Calculated values of band gap, Debye temperature, elastic constant C33 and mean nearest-neighbour distance for crystals of space group R3m

All values in the table below are results of calculations with PBE in VASP. They give the band gap, Debye temperature, elastic constant C33 and mean nearest-neighbour distance of 12 crystals of space group R3m.

\begin{tabular}{lrrrr}
\hline
crystal & band gap (eV) & elastic Debye temperature (K) & C33 (GPa) & mean nearest-neighbour distance (Å) \\
\hline
GeS & 0.505 & 300.84 & 33.87 & 2.5540 \\
Bi3Sb5 & 0.000 & 167.63 & 35.29 & 2.9839 \\
Li2Ag & 0.000 & 205.31 & 53.30 & 2.7903 \\
Al4InSb5 & 0.637 & 259.63 & 92.52 & 2.7074 \\
Zn4CdTe2S3 & 0.331 & 249.07 & 103.14 & 2.4331 \\
Al2Ga2SbAs3 & 0.000 & 290.25 & 120.65 & 2.5066 \\
Ga5As4P & 0.367 & 341.46 & 135.31 & 2.4542 \\
InBSbAs & 0.000 & 293.70 & 152.18 & 2.3234 \\
AlBSb2 & 0.000 & 327.53 & 153.48 & 2.4095 \\
TaNbMo3 & 0.000 & 374.34 & 311.66 & 2.7543 \\
Y2ScAlN4 & 0.289 & 634.76 & 379.23 & 2.2897 \\
Sc2AlGaN4 & 0.737 & 774.82 & 461.39 & 2.1597 \\
\hline
\end{tabular}

With respect to the Debye temperature, the extremes are Sc2AlGaN4 at 774.82 K and Bi3Sb5 at 167.63 K. Crystals with a higher Debye temperature tend to have a higher elastic constant C33 as well. An exception is GeS compared with Zn4CdTe2S3. Although GeS has the higher Debye temperature, 300.84 K against 249.07 K, its elastic constant C33 of 33.87 GPa is lower than the 103.14 GPa of Zn4CdTe2S3. Averaged over the 5 crystals that contain aluminium, the Debye temperature is 457.40 K, compared with 276.05 K for the others.

Band gaps calculated with PBE are usually smaller than measured ones.